Crystals of space group Cmcm: calculated volume per atom and density

For this part of the work we calculated the volume per atom and density of 10 crystals of space group Cmcm, using r2SCAN+D3(BJ) as implemented in GPAW, and the results are collected in the table below. We list the mean atomic mass only for reference, since it follows from the chemical formula and not from the calculations.

```
crystal    volume per atom (Å³)  mean atomic mass (u)  density (g/cm³)
TiSe5                    24.075                    74            5.089
AgBiSCl2                 23.726                    84            5.876
NbCuSe2O7                13.134                    39            4.901
LiBiSCl2                 21.675                    64            4.886
NbAuSe2O7                13.888                    51            6.085
O                        12.013                    16            2.212
TaSe5                    24.546                    96            6.492
NbAgSe2O7                13.775                    43            5.158
CuBiSCl2                 21.368                    75            5.836
WO3                      15.943                    58            6.037
```

- Among these crystals, TaSe5 has the largest volume per atom, at 24.546 Å³, while O has the smallest, at 12.013 Å³.
- As the mean atomic mass becomes higher, the volume per atom generally becomes larger as well, though a few crystals may depart from this pattern.
- This tendency does not hold everywhere. AgBiSCl2 has a higher mean atomic mass than TiSe5 (84 u against 74 u), yet its volume per atom of 23.726 Å³ is smaller than the 24.075 Å³ of TiSe5.
- For the rest of the table the mean volume per atom is 23.078 Å³, whereas for the 5 crystals that contain oxygen it is 13.751 Å³.

It should be kept in mind that these calculations say nothing about whether every crystal listed can be synthesised, and some are known only from theory.